Values of band gap and volume per atom for a set of crystals of four elements

For 10 crystals of four elements, I calculated the band gap and volume per atom with LDA in CP2K 2026.2, and the results are in the table below. The mean atomic mass in the table is not a calculated result. It follows directly from the formula.

```
crystal,band gap (eV),mean atomic mass (u),volume per atom (Å³)
MgMnSeS (Pmm2),0.745,47.6,23.01
MnBi2Te2S2 (R3m),0.619,113.2,25.63
Rb2HgSnTe4 (I-42m),0.397,125.1,33.80
ScAsTeSe2 (R3m),0.278,81.1,23.52
Al2In2As3N (R3m),0.000,65.3,21.64
AlIn3Bi2Sb2 (Cm),0.000,129.1,33.61
Sn2INF4 (Pmmm),0.000,56.8,22.04
InCuSeS (Pmm2),0.000,72.3,21.92
InBAsP (P3m1),0.000,57.9,18.71
NaVAgF6 (F-43m),0.000,32.9,15.52
```

There is a tendency for a larger volume per atom to come with a higher mean atomic mass. MgMnSeS doesn't follow this. Its volume per atom is larger than that of Al2In2As3N (23.01 Å³ against 21.64 Å³), yet its mean atomic mass, 47.6 u, is lower than the 65.3 u of Al2In2As3N. On average, the volume per atom is 27.65 Å³ for the 3 crystals that contain tellurium and 22.35 Å³ for the others.

The band gaps here come from LDA, which usually gives smaller values than measurements do.